# Table of crystals that contain sulfur with their density of states near the Fermi level, formation energy and volume per atom

Here are 11 crystals that contain sulfur with their density of states near the Fermi level, formation energy and volume per atom. The values come from vdW-DF-C09 calculations run in SIESTA. Mean atomic mass is just worked out from the formula, so it isn't a computed result like the other columns.

| crystal | structure | DOS within 0.2 eV of the Fermi level (states/eV per atom) | mean atomic mass (u) | formation energy (eV/atom) | volume per atom (Å³) |
|---|---|---|---|---|---|
| PtSnSe2S2 | C2/m | 0.071 | 89 | −0.512 | 21.53 |
| Cd4SnS5 | R-3m | 0.092 | 73 | −0.724 | 20.74 |
| Hg4SnS5 | R-3m | 0.208 | 108 | −0.471 | 21.14 |
| LuVS6 | Pm | 0.286 | 52 | −1.124 | 18.84 |
| Sr2IrS2O2 | Imm2 | 0.437 | 66 | −1.741 | 18.17 |
| MnSnS3 | R3m | 0.444 | 54 | −0.645 | 19.48 |
| InSbTe2S | Cm | 0.481 | 105 | −0.064 | 28.36 |
| LiMo3S6 | P-3m1 | 0.569 | 49 | −1.057 | 16.11 |
| NiS | NiAs type | 0.640 | 45 | −0.520 | 12.99 |
| FeSnS3 | R3m | 0.848 | 54 | −0.521 | 18.37 |
| NbTeS | R3m | 1.095 | 84 | −0.860 | 22.42 |

- Going up in mean atomic mass, the volume per atom mostly goes up as well: a higher mean atomic mass tends to come with a larger volume per atom.
- It doesn't hold for Hg4SnS5 and NbTeS. With 108 u against 84 u, Hg4SnS5 has the higher mean atomic mass of the two, yet its volume per atom (21.14 Å³) is smaller than that of NbTeS (22.42 Å³).
- At the top end for volume per atom is InSbTe2S with 28.36 Å³. At the bottom is NiS with 12.99 Å³.